**Calculated values of volume per atom and density for crystals that contain hafnium**

The following table reports calculated volume per atom and density for 20 crystals that contain hafnium, obtained with BEEF-vdW in VASP 6.6.1. The mean atomic mass is determined by the composition and is therefore not an outcome of the calculations.

| crystal | structure | mean atomic mass (u) | volume per atom (Å³) | density (g/cm³) |
|---|---|---|---|---|
| HfAu2 | I4/mmm | 191 | 18.98 | 16.691 |
| Zr2Hf2O | P4/mmm | 111 | 18.68 | 9.874 |
| HfWSi | Pnma | 130 | 16.63 | 12.996 |
| HfMoSi | P-62m | 101 | 16.59 | 10.096 |
| HfPtSi | Pnma | 134 | 16.29 | 13.651 |
| Hf2O | CdI2 type | 124 | 15.55 | 13.273 |
| HfTiO | P2/m | 81 | 14.04 | 9.553 |
| CaHf2PbO6 | Imm2 | 70 | 13.73 | 8.471 |
| Hf2GeN4 | I-42d | 69 | 12.96 | 8.887 |
| ZrHf2C3 | I4/mmm | 81 | 12.73 | 10.530 |
| Zr3HfCN3 | Pm-3m | 63 | 12.28 | 8.555 |
| Hf3CN2 | Immm | 96 | 12.00 | 13.278 |
| HfSnO4 | I4_1/a | 60 | 11.71 | 8.539 |
| HfWN2 | P-6 | 98 | 11.71 | 13.844 |
| HfO2 | P4_2/nmc | 70 | 11.36 | 10.253 |
| HfO2 | Pca2_1 | 70 | 11.34 | 10.277 |
| HfNb3N4 | I4/mmm | 64 | 11.07 | 9.626 |
| HfTi3CN3 | Pm-3m | 47 | 10.36 | 7.535 |
| HfTi3N4 | I4/mmm | 47 | 10.25 | 7.660 |
| HfV3N4 | I4/mmm | 48 | 9.65 | 8.333 |

The volume per atom ranges from 9.65 Å³ for HfV3N4 to 18.98 Å³ for HfAu2. A larger volume per atom is, for most of the crystals, accompanied by a higher mean atomic mass. This trend is not without exceptions. CaHf2PbO6 has a larger volume per atom than HfWN2 (13.73 Å³ against 11.71 Å³), yet its mean atomic mass is lower (70 u against 98 u). Another deviation is found when Zr3HfCN3 is compared with HfO2 (P4_2/nmc). The larger volume per atom belongs to Zr3HfCN3 (12.28 Å³, compared with 11.36 Å³ for HfO2 (P4_2/nmc)), but the mean atomic mass of Zr3HfCN3, 63 u, is lower than that of HfO2 (P4_2/nmc), 70 u. HfAu2 and Zr2Hf2O have nearly the same volume per atom (18.98 Å³ and 18.68 Å³) but clearly different values of the mean atomic mass (191 u and 111 u).